## Survey of basal-plane Drude plasma energy, Fermi velocity and mean nearest-neighbour distance across crystals that contain tantalum

This section reports calculated basal-plane Drude plasma energy, Fermi velocity and mean nearest-neighbour distance for 10 crystals that contain tantalum. All values come from r2SCAN calculations carried out in the unnamed code.

| crystal | structure | basal-plane Drude plasma energy (eV) | mean Fermi velocity (×10⁵ m/s) | mean nearest-neighbour distance (Å) |
|---|---|---|---|---|
| TaCo2Rh | P4/mmm | 4.6 | 3.6 | 2.61 |
| HfTaCN | P4/mmm | 8.1 | 9.2 | 2.24 |
| TaVW2 | P4/mmm | 7.7 | 5.7 | 2.73 |
| TiTa2Al | P4/mmm | 4.2 | 3.0 | 2.81 |
| TaWN | P3m1 | 6.8 | 6.3 | 2.15 |
| TaRhW2 | P4/mmm | 6.5 | 4.2 | 2.67 |
| Ta2CuRu | P4mm | 4.1 | 4.2 | 2.65 |
| TaAs2 | I4/mmm | 8.4 | 9.3 | 2.76 |
| TaAlCoPt | P4mm | 4.8 | 3.8 | 2.54 |
| TaWMo | I4mm | 7.0 | 8.2 | 2.75 |

On balance, a higher basal-plane Drude plasma energy goes with a higher Fermi velocity in this set. An exception is TaCo2Rh compared with Ta2CuRu: although the basal-plane Drude plasma energy of TaCo2Rh is higher (4.6 eV against 4.1 eV), its Fermi velocity is lower (3.6 ×10⁵ m/s against 4.2 ×10⁵ m/s). At 8.4 eV, the basal-plane Drude plasma energy of TaAs2 exceeds that of every other entry, and at 4.1 eV, the basal-plane Drude plasma energy of Ta2CuRu is below all the rest.